The table below gives the surface energy and mean nearest-neighbour distance of 8 films with (111) faces. All values come from PET-MAD-S 1.6+D3(BJ) calculations carried out in UPET.

| crystal | crystal structure | film | surface energy (J/m²) | mean nearest-neighbour distance (Å) |
|---|---|---|---|---|
| Mg2Ge(111) | antifluorite | 3.7 Å | 0.8 | 2.7018 |
| Li2S(111) | antifluorite | 16.4 Å | 0.6 | 2.4259 |
| Cs2SnBr6(111) | Fm-3m | 18.7 Å | 0.2 | 2.8801 |
| Ag2O(111) | Pn-3m | 8.1 Å | 0.8 | 2.0551 |
| Li2Te(111) | antifluorite | 7.4 Å | 0.4 | 2.7385 |
| Cs2SnI6(111) | Fm-3m | 20.0 Å | 0.1 | 3.1311 |
| SrF2(111) | fluorite | 10.1 Å | 0.5 | 2.4826 |
| CaCl2(111) | fluorite | 7.6 Å | 0.3 | 2.8883 |

For the mean nearest-neighbour distance, Cs2SnI6(111) marks the upper end of the table at 3.1311 Å, and Ag2O(111) marks the lower end at 2.0551 Å. Crystals with a larger mean nearest-neighbour distance mostly have a lower surface energy. Compare Mg2Ge(111) with Li2S(111). The mean nearest-neighbour distance of Mg2Ge(111) is larger (2.7018 Å against 2.4259 Å), while its surface energy is higher (0.8 J/m² against 0.6 J/m²). Mg2Ge(111) and Li2Te(111) have nearly the same mean nearest-neighbour distance, 2.7018 Å and 2.7385 Å, yet their surface energy differs clearly: 0.8 J/m² against 0.4 J/m².